Computed c-axis Drude plasma energy, volume per atom, electron–phonon coupling constant and density of states near the Fermi level for a set of crystals that contain molybdenum

The table lists the c-axis Drude plasma energy, volume per atom, electron–phonon coupling constant and density of states near the Fermi level of 10 crystals that contain molybdenum, all calculated with r2SCAN in the unnamed code.

```
crystal,structure,c-axis Drude plasma energy (eV),volume per atom (Å³),electron–phonon coupling λ,DOS within 0.2 eV of the Fermi level (states/eV per atom)
WMoGeC,P3m1,5.1,12.946,0.36,0.3
RuMoGe,P-6m2,4.6,14.487,0.29,0.3
TaMo2,P-3m1,7.7,16.308,0.25,0.5
TiMoN,P3m1,5.2,12.146,0.46,0.4
Ta2VMo3,P4/mmm,7.2,15.881,0.35,0.7
TaNb2Mo3,P4/mmm,7.3,16.654,0.28,0.6
Mo2AsP,P-6m2,5.9,15.246,0.29,0.4
MoP,WC type,6.1,14.418,0.28,0.4
NbWMo2,P4/mmm,7.5,16.192,0.24,0.5
Ta2NbMo3,P4/mmm,7.3,16.632,0.27,0.6
```

As a rule, though not without exceptions, a higher c-axis Drude plasma energy goes with a smaller electron–phonon coupling constant in this table. Compare TiMoN with RuMoGe: a higher c-axis Drude plasma energy for TiMoN (5.2 eV against 4.6 eV) comes with a larger electron–phonon coupling constant (0.46 against 0.29).

Of all entries, TaMo2 shows the highest c-axis Drude plasma energy and RuMoGe the lowest c-axis Drude plasma energy. For the c-axis Drude plasma energy, the mean is 7.4 eV over the 4 crystals that contain tantalum and 5.7 eV over all others.